We calculated the formation energies of 11 crystals that contain nickel with PBEsol. The runs were done in Quantum ESPRESSO 7.5. The table below collects the results. We list the mean atomic mass for reference. It derives from the formula, not from the calculations.

```
crystal,structure,formation energy (eV/atom),mean atomic mass (u)
In2Ni,I4/mcm,-0.150,96
Ta2NiPtSi4,Pm,-0.486,91
NiRu3,Pmmm,0.134,90
NiCuRu4,P-3m1,0.181,88
CoNi3Pt2Si6,P4mm,-0.547,66
Al6Co2NiRu3,P-3m1,-0.652,53
ZnNiS4,P2_1/c,-0.380,42
CoNi2RuSi8,R3m,-0.463,42
La2Ti3NiO10,I-4m2,-2.984,40
Ca2Zr2Ni3O8,I4/mmm,-2.016,38
Li2NiSiO4,Fmm2,-2.033,21
```

A higher formation energy usually goes with a higher mean atomic mass in this set. ZnNiS4 and CoNi3Pt2Si6 form an exception. ZnNiS4 leads in formation energy, with -0.380 eV/atom against -0.547 eV/atom. Its mean atomic mass is lower nonetheless, with 42 u against 66 u. The formation energy reaches its maximum of 0.181 eV/atom for NiCuRu4. Its minimum, -2.984 eV/atom, belongs to La2Ti3NiO10.